**Formation energy, longitudinal speed of sound and Debye temperature computed for crystals of space group C2/c that contain oxygen**

The table listed the formation energy, longitudinal speed of sound and Debye temperature of 17 crystals of space group C2/c that contain oxygen, calculated with MACE-MPA-0 in MACE.

| crystal | formation energy (eV/atom) | longitudinal speed of sound (km/s) | elastic Debye temperature (K) |
|---|---|---|---|
| Ga2Si2O7 | −2.4983 | 7.037 | 590.4 |
| ScNbO4 | −3.1403 | 6.504 | 466.6 |
| Y2C2N4O | −1.3079 | 6.963 | 482.9 |
| BaNaCuO2 | −1.6300 | 3.750 | 229.1 |
| LuYSi2O7 | −3.4227 | 6.770 | 504.9 |
| LaBiO4 | −2.1551 | 4.801 | 339.4 |
| GeSnO3 | −1.6230 | 4.291 | 324.4 |
| LaScO3 | −3.6739 | 6.458 | 497.9 |
| HfSi2O6 | −3.2030 | 5.961 | 479.4 |
| Zr2HfO | −1.4343 | 5.077 | 328.0 |
| Cu2GeO2 | −0.7692 | 3.891 | 280.9 |
| NaLiAg2O2 | −0.9218 | 3.843 | 255.3 |
| CaAg2O2 | −1.2843 | 3.189 | 184.7 |
| NaSbO2 | −1.6548 | 3.688 | 267.6 |
| Zn3Sb2O8 | −1.4217 | 3.597 | 271.4 |
| Ga2GeO5 | −1.9032 | 6.480 | 490.8 |
| Cs4SnO4 | −1.5764 | 2.777 | 142.0 |

The table showed a tendency for crystals of higher longitudinal speed of sound to have a higher Debye temperature. An exception was ScNbO4: its longitudinal speed of sound of 6.504 km/s was higher than the 6.458 km/s of LaScO3, yet its Debye temperature, 466.6 K, was lower than that of LaScO3, 497.9 K. The highest Debye temperature was calculated for Ga2Si2O7, at 590.4 K, and the lowest Debye temperature for Cs4SnO4, at 142.0 K.